# Crystals that contain titanium and their shear modulus, transverse speed of sound and mean nearest-neighbour distance

Below are 10 crystals that contain titanium. We calculated their shear modulus, transverse speed of sound and mean nearest-neighbour distance with PBEsol, using VASP.

```
crystal           structure  shear modulus (GPa)  transverse speed of sound (km/s)  mean nearest-neighbour distance (Å)
Ti2TaB6                R-3m                  260                             5.964                                1.960
Y3TiN4                 Cmmm                  141                             4.858                                2.281
TiGeO3     cubic perovskite                   89                             4.237                                2.079
Ti2PdSi2             P4/mbm                  104                             4.183                                2.441
Ba2ZrTiO6             Fm-3m                  105                             4.118                                2.170
TiRu2Si              P4/mmm                  139                             3.962                                2.571
Ti2AlCu                Pmmm                   56                             3.277                                2.605
TiAlCu2             Heusler                   64                             3.183                                2.581
TiMnRh2             Heusler                   83                             2.999                                2.625
TiPtRuSi2             I-4m2                   70                             2.805                                2.441
```

TiPtRuSi2 has the lowest transverse speed of sound of all entries. Ti2TaB6 has the highest transverse speed of sound. Compare the mean nearest-neighbour distance and transverse speed of sound columns. Mostly, where the mean nearest-neighbour distance is larger, the transverse speed of sound is lower. Not all crystals follow it. Ti2AlCu has a larger mean nearest-neighbour distance than TiPtRuSi2, 2.605 Å versus 2.441 Å. Its transverse speed of sound, however, is higher: 3.277 km/s versus 2.805 km/s.